The net spin moment per atom, degree of spin polarisation near the Fermi level and Fermi velocity shown here for 6 crystals of space group Immm were obtained by calculation, with PBE as the method and GPAW as the program. The crystal structures were relaxed beforehand with PBEsol.

| crystal | net moment per atom (μB) | degree of spin polarisation (%) | mean Fermi velocity (×10⁵ m/s) |
|---|---|---|---|
| Ni2Pt | 0.580 | 70.3 | 2.8 |
| Co2Pd | 1.270 | 75.6 | 2.9 |
| CoRu3 | 0.299 | 21.3 | 2.8 |
| Ni2Pd | 0.554 | 80.7 | 2.5 |
| Fe2Pd | 1.959 | 67.6 | 3.3 |
| Ni2Au | 0.331 | 74.2 | 2.3 |

Of all the crystals listed, Fe2Pd has the highest Fermi velocity (3.3 ×10⁵ m/s) and Ni2Au the lowest (2.3 ×10⁵ m/s). The Fermi velocity and the net spin moment per atom tend to move together. A higher Fermi velocity usually comes with a larger net spin moment per atom, but not in every case. One exception is CoRu3 compared with Ni2Pd. Although the Fermi velocity of CoRu3 is higher, at 2.8 ×10⁵ m/s against 2.5 ×10⁵ m/s, its net spin moment per atom of 0.299 μB is smaller than the 0.554 μB of Ni2Pd. Grouping by whether they contain nickel, we find a mean Fermi velocity of 2.5 ×10⁵ m/s for the 3 that do and 3.0 ×10⁵ m/s for those that do not.